The table lists the change in volume per atom, density of states near the Fermi level, substitution energy and distance to the site's neighbours of 12 point defects in crystals that contain tantalum, as calculated with HSE06 in the unnamed plane-wave code.

| crystal | crystal structure | defect | change in volume (%) | DOS within 0.4 eV of the Fermi level (states/eV per atom) | substitution energy (eV) | mean distance to neighbours (Å) |
|---|---|---|---|---|---|---|
| Ta3Au | Pm-3n | Cu-doped, cell of 32 atoms | −0.724 | 0.82 | 0.5 | 2.8226 |
| TaMoN | P4/nmm | V-doped, cell of 24 atoms | −1.188 | 0.23 | 0.6 | 2.1843 |
| TaAl3 | I4/mmm | As-doped, cell of 36 atoms | 0.127 | 0.20 | 1.4 | 2.8373 |
| Ta2Si | I4/mcm | Ti-doped, cell of 24 atoms | −0.317 | 0.42 | −0.2 | 3.0038 |
| TaGe2 | P6_222 | Sb-doped, cell of 27 atoms | 1.698 | 0.26 | 0.9 | 2.8546 |
| TaC | rock salt | Ga-doped, cell of 54 atoms | −0.167 | 0.23 | 3.8 | 2.2081 |
| Ta2GaC | P6_3/mmc | W-doped, cell of 32 atoms | −0.397 | 0.29 | 1.4 | 2.1392 |
| TiTaAl2 | P4/mmm | Ga-doped, cell of 32 atoms | −0.157 | 0.44 | 0.0 | 2.8401 |
| TaCr2 | cubic Laves | Mo-doped, cell of 24 atoms | 1.599 | 0.61 | −0.7 | 2.5116 |
| Mg2TaPt3 | P4/mmm | Cd-doped, cell of 24 atoms | 0.982 | 0.34 | 0.9 | 2.8431 |
| TaCo3 | Cu3Au type | Hf-doped, cell of 32 atoms | 0.743 | 0.34 | −0.1 | 2.5732 |
| Ta2Ni3 | P4/nmm | Nb-doped, cell of 40 atoms | 0.005 | 0.33 | 0.3 | 2.5784 |

Crystals with a higher substitution energy tend to have a lower density of states near the Fermi level. This tendency is not followed by Cu-doped Ta3Au and Ti-doped Ta2Si. Although Cu-doped Ta3Au has the higher substitution energy (0.5 eV against −0.2 eV), its density of states near the Fermi level is higher (0.82 states/eV per atom against 0.42 states/eV per atom). Among the crystals listed, Cu-doped Ta3Au has the highest density of states near the Fermi level, at 0.82 states/eV per atom, and As-doped TaAl3 the lowest, at 0.20 states/eV per atom.